Point defects in crystals that contain nitrogen: change in volume per atom, distance to the site's neighbours and density of states near the Fermi level

This table holds calculated change in volume per atom, distance to the site's neighbours and density of states near the Fermi level for 15 point defects in crystals that contain nitrogen. The method was PBE, and the program GPAW.

| crystal | crystal structure | defect | change in volume (%) | mean distance to neighbours (Å) | DOS within 0.4 eV of the Fermi level (states/eV per atom) |
|---|---|---|---|---|---|
| Ba3N | P6_3/mcm | Hf-doped, cell of 24 atoms | -4.0 | 1.987 | 0.979 |
| HfN | zinc blende | Ta-doped, cell of 32 atoms | -0.7 | 2.071 | 0.345 |
| ZrTiN2 | R-3m | W-doped, cell of 28 atoms | 0.1 | 2.197 | 0.414 |
| ZrTaCN | R3m | 25% Nb, +4.5% biaxial strain in the (0001) plane | 0.1 | 2.305 | 0.346 |
| Zr4C3N | Pm-3m | F-doped, cell of 32 atoms | 0.6 | 2.480 | 0.213 |
| TaNbCN | P3m1 | 25% H | 0.6 | 2.301 | 0.442 |
| TaNb2N3 | P-6m2 | 16.7% C | 0.9 | 2.230 | 0.263 |
| TaNb2CN2 | Immm | 25% Hf | 1.9 | 2.238 | 0.377 |
| WMoN2 | P6_3/mmc | 12.5% Sn | 2.0 | 2.308 | 0.424 |
| Zr6CN3 | R3 | S-doped, cell of 30 atoms | 2.8 | 2.472 | 0.525 |
| TaWN2 | Pmm2 | 25% O | 2.8 | 2.292 | 0.529 |
| Ta2Nb4C3N3 | P3m1 | 16.7% Si | 4.2 | 2.786 | 0.428 |
| GaW3N | Pm-3m | 25% S | 6.0 | 2.243 | 0.446 |
| NbN | NiAs type | 25% P | 11.8 | 2.534 | 0.401 |
| ZrN | NiAs type | 25% P | 12.3 | 2.631 | 0.248 |

The data show that a larger distance to the site's neighbours is usually found alongside a larger change in volume per atom. One departure from this concerns GaW3N with 25% S and F-doped Zr4C3N. Although the change in volume per atom of GaW3N with 25% S is larger, at 6.0 % against 0.6 %, its distance to the site's neighbours is smaller, at 2.243 Å against 2.480 Å. Of all entries, Ta2Nb4C3N3 with 16.7% Si has the largest distance to the site's neighbours (2.786 Å) and Hf-doped Ba3N the smallest (1.987 Å).